### Formation energy and band gap of crystals of space group P-1

The table below lists the formation energy and band gap of 8 crystals of space group P-1, all calculated with PBEsol in the unnamed code.

```
crystal	formation energy (eV/atom)	band gap (eV)
Al3GaAs2P2	-0.2268	0.4
TaNbO5	-2.7947	2.8
CaZrC4	-0.0186	0.0
LuV4AgO12	-2.3828	1.5
LuNb4AgO12	-2.5616	2.3
MgSn3O4	-1.5707	1.0
TiV2MoO8	-2.4556	0.0
LuTa4AgO12	-2.7470	2.4
```

In most cases, the crystals with a higher formation energy show a smaller band gap. Exceptions exist. For MgSn3O4, the formation energy is −1.5707 eV/atom and the band gap 1.0 eV, for TiV2MoO8 they are −2.4556 eV/atom and 0.0 eV, so the formation energy of MgSn3O4 is higher while its band gap is larger.

Of the crystals listed, 3 contain lutetium. Their mean formation energy is −2.5638 eV/atom, while the others have a mean of −1.4133 eV/atom. Of all entries, CaZrC4 has the highest formation energy at −0.0186 eV/atom, and TaNbO5 has the lowest formation energy at −2.7947 eV/atom. In the series LuV4AgO12 −2.3828 eV/atom, LuNb4AgO12 −2.5616 eV/atom, LuTa4AgO12 −2.7470 eV/atom, only one element changes, moving down its group, and the formation energy falls at every step.